PBEsol calculations in CP2K supply the maximum zone-centre phonon frequency without LO shift, band gap, mean nearest-neighbour distance and minimum optical phonon frequency for the 12 crystals of space group Fm-3m of this table.

```
crystal    max. phonon at Γ, no LO shift (cm⁻¹)  band gap (eV)  mean nearest-neighbour distance (Å)  min. optical phonon at Γ (cm⁻¹)
Au3Bi                                     89.98           0.00                                2.970                               64
V3W                                      289.44           0.00                                2.605                              208
V3Mo                                     290.01           0.00                                2.599                              235
AlPb2PS6                                 351.43           0.00                                2.499                             -154
YPb2PS6                                  410.58           0.00                                2.498                             -158
ZrSnPb2O6                                780.72           2.36                                2.245                             -150
TaPb2BiO6                                820.93           0.70                                2.211                             -213
Rb2TaNbO6                                839.47           1.62                                2.177                             -184
TaFePb2O6                                807.53           0.36                                2.151                             -102
TiGe2SnO6                                846.65           1.76                                2.109                             -257
KLaTi2O6                                 847.48           1.66                                2.108                             -166
SrCaTi2O6                                856.58           1.79                                2.102                             -175
```

As a rule, the maximum zone-centre phonon frequency without LO shift is lower where the mean nearest-neighbour distance is larger, with some exceptions. Compared with TaFePb2O6, TaPb2BiO6 has the larger mean nearest-neighbour distance (2.211 Å against 2.151 Å) and still the higher maximum zone-centre phonon frequency without LO shift (820.93 cm⁻¹ against 807.53 cm⁻¹). The mean nearest-neighbour distance ranges from 2.102 Å for SrCaTi2O6 to 2.970 Å for Au3Bi.

A negative phonon frequency in this table represents an imaginary mode. The structure with such a mode is not stable in its present form.